# The band gap, density and lattice parameter a of crystals of space group P-43m that contain sulfur from calculation

The table that follows gives calculated values of band gap, density and lattice parameter a for 6 crystals of space group P-43m that contain sulfur. All calculations were run in CP2K with rev-vdW-DF2.

```
crystal  band gap (eV)  density (g/cm³)  a (Å)
Hg4Se3S          0.000             7.49  6.193
Cd4Se3S          0.474             5.20  6.123
Mg4Se3S          2.353             2.89  5.945
Zn4Se3S          1.177             4.88  5.652
Zn3CdS4          1.546             4.23  5.554
Zn4SeS3          1.595             4.35  5.504
```

The largest lattice parameter a in the table, 6.193 Å, belongs to Hg4Se3S, whereas Zn4SeS3 has the smallest, 5.504 Å. The table shows a general tendency for the lattice parameter a to decrease with increasing band gap, even if individual crystals depart from it. A comparison of Mg4Se3S with Zn3CdS4 runs the other way. With 2.353 eV against 1.546 eV, the band gap of Mg4Se3S is larger, while its lattice parameter a, 5.945 Å against 5.554 Å, is larger. Replacing one element by the next member below it in the same group, as in Zn4Se3S 5.652 Å, Cd4Se3S 6.123 Å, Hg4Se3S 6.193 Å, raises the lattice parameter a at every step.